### Density and volume per atom for a set of crystals of space group P-3m1 that contain hydrogen

VASP calculations at the PBE level gave the density and volume per atom of 9 crystals of space group P-3m1 that contain hydrogen shown in the table. The mean atomic mass given in the table is obtained from the formula, not from the calculations.

```
crystal  mean atomic mass (u)  density (g/cm³)  volume per atom (Å³)
Zn3BH9                   16.6              3.6                  7.76
Mo2H3                    39.0              8.3                  7.81
AlHF2                    16.5              3.1                  8.88
Al2BH                    16.4              2.6                 10.62
Hf3H4                    77.1             11.6                 10.99
ScH3Br2                  34.6              4.3                 13.28
Ta3TeH2                 112.1             13.5                 13.74
Ta4H                    145.0             15.7                 15.38
Sn2H3Br                  53.4              5.2                 17.06
```

The volume per atom is largest for Sn2H3Br (17.06 Å³) and smallest for Zn3BH9 (7.76 Å³). Crystals with a larger volume per atom mostly also have a higher mean atomic mass. One exception is Al2BH. Its volume per atom is larger than that of Zn3BH9 (10.62 Å³ against 7.76 Å³), but its mean atomic mass, 16.4 u, is lower than that of Zn3BH9, 16.6 u. Sn2H3Br and Ta3TeH2 also deviate from the trend: Sn2H3Br has the larger volume per atom (17.06 Å³ against 13.74 Å³), but its mean atomic mass is lower (53.4 u against 112.1 u).